**The band gap, elastic constant C44, elastic constant C11 and volume per atom of crystals that contain oxygen**

For 9 crystals that contain oxygen, the table gives the band gap, elastic constant C44, elastic constant C11 and volume per atom as calculated with LDA in VASP 6.6.1.

| crystal | band gap (eV) | C44 (GPa) | C11 (GPa) | volume per atom (Å³) |
|---|---|---|---|---|
| Ba3SnO (Pm-3m) | 0.0 | 28.01 | 84.8 | 30.3 |
| Na2O (Pn-3m) | 0.7 | 14.52 | 30.0 | 19.8 |
| ZnCdO2 (P3m1) | 0.0 | 17.96 | 155.8 | 13.4 |
| KNbO3 (R3m) | 1.8 | 47.74 | 279.2 | 12.8 |
| NbO (Pm-3m) | 0.0 | 117.28 | 623.1 | 12.3 |
| CuScO2 (P6_3/mmc) | 2.3 | 18.47 | 232.7 | 12.2 |
| MgO (P4_2/mnm) | 3.5 | 46.24 | 130.7 | 12.0 |
| MgHf2ZnO6 (R3) | 4.6 | 55.98 | 322.9 | 11.1 |
| NiO (zinc blende) | 0.0 | 33.91 | 196.1 | 10.2 |

In the table, the highest elastic constant C44 belongs to NbO (117.28 GPa) and the lowest elastic constant C44 to Na2O (14.52 GPa). A higher elastic constant C11 mostly goes with a higher elastic constant C44. An exception is CuScO2: its elastic constant C11 is higher than that of MgO (232.7 GPa against 130.7 GPa), yet its elastic constant C44 is lower (18.47 GPa against 46.24 GPa).